The table below lists lattice parameter a and lattice parameter b for 15 crystals of space group C222 that contain oxygen. All values were calculated with PBE in SIESTA.

\begin{tabular}{lrr}
\hline
crystal & a (Å) & b (Å) \\
\hline
ZrGe3O8 & 5.45 & 9.78 \\
Si2GeO6 & 5.19 & 9.04 \\
ZrHf2TiO8 & 5.60 & 10.48 \\
Si2SnO6 & 5.28 & 9.50 \\
HfSi2O6 & 5.23 & 9.88 \\
ZrHf2O6 & 6.15 & 10.70 \\
ZrHfTi2O8 & 5.54 & 10.23 \\
Hf2GeO6 & 6.02 & 10.07 \\
Ti2SnO6 & 5.79 & 10.21 \\
Ti2CO6 & 5.45 & 8.74 \\
Ti2GeO6 & 5.68 & 9.71 \\
ZrGe2O6 & 5.48 & 10.33 \\
ZrSi2O6 & 5.23 & 9.96 \\
TiSi2O6 & 5.19 & 9.47 \\
ZrTi2NbO8 & 5.56 & 10.03 \\
\hline
\end{tabular}

Sorting by lattice parameter a roughly sorts by lattice parameter b too. A larger lattice parameter a mostly means a larger lattice parameter b. Ti2GeO6 and ZrGe2O6 go against this. Ti2GeO6 has the larger lattice parameter a (5.68 Å against 5.48 Å), yet its lattice parameter b is smaller: 9.71 Å against 10.33 Å. Hf2GeO6 and ZrHf2TiO8 are another exception. Hf2GeO6 has the larger lattice parameter a (6.02 Å against 5.60 Å), but its lattice parameter b is smaller (10.07 Å against 10.48 Å).